# Computed shear modulus and minimum optical phonon frequency for a set of crystals that contain gallium

For 12 crystals that contain gallium, the shear modulus and minimum optical phonon frequency were calculated with MACE-MPA-0, using MACE 0.3.16, and are listed below.

```json
[
  {"crystal": "Li3GaMo2As2O14", "structure": "P-1", "shear modulus (GPa)": 36, "min. optical phonon at Γ (cm⁻¹)": 69},
  {"crystal": "AlGaBN3", "structure": "C222_1", "shear modulus (GPa)": 129, "min. optical phonon at Γ (cm⁻¹)": 189},
  {"crystal": "Sc3GaN", "structure": "Pm-3m", "shear modulus (GPa)": 90, "min. optical phonon at Γ (cm⁻¹)": 168},
  {"crystal": "GaIn4Sb5", "structure": "Imm2", "shear modulus (GPa)": 19, "min. optical phonon at Γ (cm⁻¹)": 36},
  {"crystal": "Ga2CS", "structure": "R3m", "shear modulus (GPa)": 41, "min. optical phonon at Γ (cm⁻¹)": 81},
  {"crystal": "BaGa2O4", "structure": "Cc", "shear modulus (GPa)": 33, "min. optical phonon at Γ (cm⁻¹)": 34},
  {"crystal": "Al2Ga2PN3", "structure": "Cm", "shear modulus (GPa)": 64, "min. optical phonon at Γ (cm⁻¹)": 127},
  {"crystal": "GaInBSb3", "structure": "Cm", "shear modulus (GPa)": 21, "min. optical phonon at Γ (cm⁻¹)": 31},
  {"crystal": "Sr3GaO", "structure": "Pm-3m", "shear modulus (GPa)": 26, "min. optical phonon at Γ (cm⁻¹)": 63},
  {"crystal": "Ti2AlGa", "structure": "Cmmm", "shear modulus (GPa)": 71, "min. optical phonon at Γ (cm⁻¹)": 122},
  {"crystal": "GaAuTeSe", "structure": "P4/mmm", "shear modulus (GPa)": 26, "min. optical phonon at Γ (cm⁻¹)": -52},
  {"crystal": "SrZrGa2Ag2", "structure": "Imm2", "shear modulus (GPa)": 33, "min. optical phonon at Γ (cm⁻¹)": 60}
]
```

AlGaBN3 shows the highest shear modulus in the table, 129 GPa. The lowest shear modulus, 19 GPa, belongs to GaIn4Sb5. Ordering the crystals by minimum optical phonon frequency shows that the shear modulus is generally higher where the minimum optical phonon frequency is higher. The tendency does not hold for GaIn4Sb5 compared with GaAuTeSe. Although the minimum optical phonon frequency of GaIn4Sb5 is higher, at 36 cm⁻¹ against −52 cm⁻¹, its shear modulus of 19 GPa is lower than the 26 GPa of GaAuTeSe. Sr3GaO and BaGa2O4 form another exception. Of the two, Sr3GaO has the higher minimum optical phonon frequency, 63 cm⁻¹ against 34 cm⁻¹, but its shear modulus of 26 GPa is lower than the 33 GPa of BaGa2O4. Averaged over the 3 crystals that contain nitrogen, the shear modulus is 94 GPa. For the remaining crystals it is 34 GPa. In the table of phonon frequencies, a negative value stands for an imaginary mode. Such a mode shows that the structure is unstable as given.